For 9 crystals of space group Cmmm the density and volume per atom were computed with PBE, using VASP, and the results are listed below. The average atomic mass is just a consequence of the composition, so it is not an output of the calculations.

```
crystal  mean atomic mass (u)  density (g/cm³)  volume per atom (Å³)
PtMoTe3                 134.8              8.0                  28.1
MoTe2                   117.0              6.7                  28.9
TiSiTe4                  97.7              5.6                  28.8
Sb2Se3                   96.1              3.7                  42.9
Li4TaO                   37.5              5.2                  12.0
TeO5                     34.6              3.7                  15.5
Al3InN4                  31.5              5.4                   9.6
CoSbH4                   30.8              4.2                  12.2
SiB6                     13.3              2.7                   8.2
```

Looking at the volume per atom, the range runs from 8.2 Å³ for SiB6 up to 42.9 Å³ for Sb2Se3. In most cases, a crystal whose volume per atom is larger also has a mean atomic mass that is higher. Sb2Se3 and PtMoTe3 are a case where the trend breaks. Although Sb2Se3 has the larger volume per atom, at 42.9 Å³ versus 28.1 Å³, its mean atomic mass is lower, at 96.1 u versus 134.8 u.